Calculated density and volume per atom of crystals of space group P4_2/mnm

This table gives the density and volume per atom for 13 crystals of space group P4_2/mnm. The values come from calculations with PET-OMat-S, done in UPET 0.3.1. The mean atomic mass is not a result of the calculations. It follows from the formula.

| crystal | density (g/cm³) | volume per atom (Å³) | mean atomic mass (u) |
|---|---|---|---|
| HfO2 | 9.18 | 12.7 | 70.2 |
| HfNb2O6 | 6.80 | 12.5 | 51.1 |
| AlP | 2.20 | 21.9 | 29.0 |
| Ga3Ru | 7.09 | 18.2 | 77.6 |
| NbO2 | 5.63 | 12.3 | 41.6 |
| MgSb2O6 | 5.75 | 11.7 | 40.4 |
| Be | 1.87 | 8.0 | 9.0 |
| Rh2WO6 | 8.04 | 11.1 | 54.0 |
| AlW2 | 14.14 | 15.5 | 131.6 |
| KNiPS4 | 2.17 | 28.1 | 36.7 |
| Ta2MnO6 | 7.74 | 12.2 | 57.0 |
| MoO2 | 5.91 | 12.0 | 42.6 |
| MgO | 2.62 | 12.8 | 20.2 |

For these crystals, the volume per atom and the mean atomic mass appear unrelated.